**Films that contain tin: work function and surface energy**

The table below gives the calculated work function and surface energy of 8 films that contain tin, obtained with PBEsol in VASP.

```
crystal         crystal structure    film  work function (eV)  surface energy (J/m²)
ScCoSn(110)                  Fmmm   4.6 Å                 3.8                  1.134
ZrPdSn(110)          half-Heusler   8.9 Å                 4.0                  1.884
HfSn2(0001)                P6_222   7.6 Å                 4.1                  1.377
CuPdSn2(010)                 Pnnm   7.0 Å                 4.1                  1.070
PtSn2(111)               fluorite   7.4 Å                 4.3                  0.647
LiCdSn(11-20)            P6_3/mmc   7.2 Å                 4.4                  0.532
CuAuSn2(001)                 Pnnm   4.3 Å                 4.5                  0.849
Ni3Sn2Sb2(001)               C2/m  15.3 Å                 4.5                  0.874
```

In most cases a crystal with a higher surface energy has a smaller work function. Compare Ni3Sn2Sb2(001) and PtSn2(111): 0.874 J/m² against 0.647 J/m² for the surface energy, but 4.5 eV against 4.3 eV for the work function, so the work function of Ni3Sn2Sb2(001) is larger despite its higher surface energy.